**Crystals of two elements: calculated maximum atomic spin moments**

Using VASP at the PBEsol level, we have calculated the maximum atomic spin moments of 10 crystals of two elements. The results are collected in the table below. The crystal structures had previously been relaxed with PBE. Values of the mean atomic mass are derived from the formula rather than from the calculations.

| crystal | structure | max. spin moment of an atom (μB) | mean atomic mass (u) |
|---|---|---|---|
| Fe3O4 | Fd-3m | 3.5 | 33 |
| Cr2Se3 | R-3 | 3.1 | 68 |
| Fe3Pd | Cu3Au type | 2.7 | 68 |
| FeCo | R-3m | 2.5 | 57 |
| Co3Pd | C2/m | 1.8 | 71 |
| VO2 | P2_1/c | 1.0 | 28 |
| VO2 | rutile | 1.0 | 28 |
| Co2Ge | Pnma | 0.7 | 63 |
| Ni3Pd | Pmmn | 0.7 | 71 |
| BeCo | CsCl type | 0.4 | 34 |

Values of the maximum atomic spin moment range from 0.4 μB for BeCo to 3.5 μB for Fe3O4. No clear relationship between the maximum atomic spin moment and the mean atomic mass emerges from this table. The 3 crystals that contain iron have a mean maximum atomic spin moment of 2.9 μB, compared with 1.2 μB for the remainder.